Layer spacing, electron affinity and band gap results for sheets that contain selenium

The table below lists the layer spacing, electron affinity and band gap of 12 sheets that contain selenium, calculated with HSE06+D3 in VASP.

| crystal | form | layer spacing (Å) | electron affinity (eV) | band gap (eV) |
|---|---|---|---|---|
| Mg2Al2Se5 | 2 layers | 16.064 | 3.2 | 2.247 |
| Sb2Te2Se | 2 layers | 10.164 | 4.4 | 0.746 |
| In2TeSe | 2 layers | 9.091 | 4.4 | 1.548 |
| AlIn2Se3 | 2 layers | 8.547 | 3.8 | 2.363 |
| MgPSe3 | 3 layers | 6.787 | 3.5 | 3.058 |
| HfSe2 | 4 layers | 6.526 | 4.9 | 1.121 |
| Al2Se5 | 4 layers | 6.431 | 3.7 | 2.236 |
| Ga2Se5 | 2 layers | 6.394 | 3.7 | 2.205 |
| ZrSn3Se8 | 2 layers | 6.381 | 5.6 | 0.790 |
| Hf2TiSe4S2 | 2 layers | 6.237 | 5.1 | 0.904 |
| SbSe2 | 4 layers | 5.091 | 3.8 | 1.321 |
| BiSe2 | 3 layers | 4.883 | 3.8 | 1.429 |

A larger electron affinity mostly went together with a smaller band gap. The trend did not hold for AlIn2Se3 compared with Ga2Se5. Although AlIn2Se3 had the larger electron affinity (3.8 eV versus 3.7 eV), its band gap (2.363 eV) was larger than that of Ga2Se5 (2.205 eV).